Table 1 lists the volume per atom, lattice parameter b and band gap of 11 crystals of space group Pm that contain nitrogen. I calculated all values with SCAN in VASP.

```
crystal      volume per atom (Å³)  b (Å)  band gap (eV)
GaInSb2N4                   16.56   3.36           0.00
SiGe5N8                     12.17   3.06           2.85
HfGeSn4N8                   15.93   3.39           0.87
Ga2In2AsN3                  15.91   3.55           0.00
CrMo3CN3                     9.62   2.84           0.00
Ga3InN4                     12.37   3.26           1.27
GaIn3As3N                   23.19   4.00           0.00
Al3Ga2In3N8                 12.41   3.26           1.50
Sc3Al3Ga2N8                 12.01   3.27           3.22
Y3Al3Ga2N8                  13.15   3.36           1.72
Al2GaInN4                   11.84   3.22           2.07
```

As a rule, though not without exception, a crystal with a larger volume per atom also has a larger lattice parameter b here. This does not hold for GaInSb2N4 and Ga2In2AsN3. Although GaInSb2N4 has the larger volume per atom (16.56 Å³ against 15.91 Å³), its lattice parameter b (3.36 Å) is smaller than that of Ga2In2AsN3 (3.55 Å). The calculated lattice parameter b is smallest for CrMo3CN3, with 2.84 Å, and largest for GaIn3As3N, with 4.00 Å.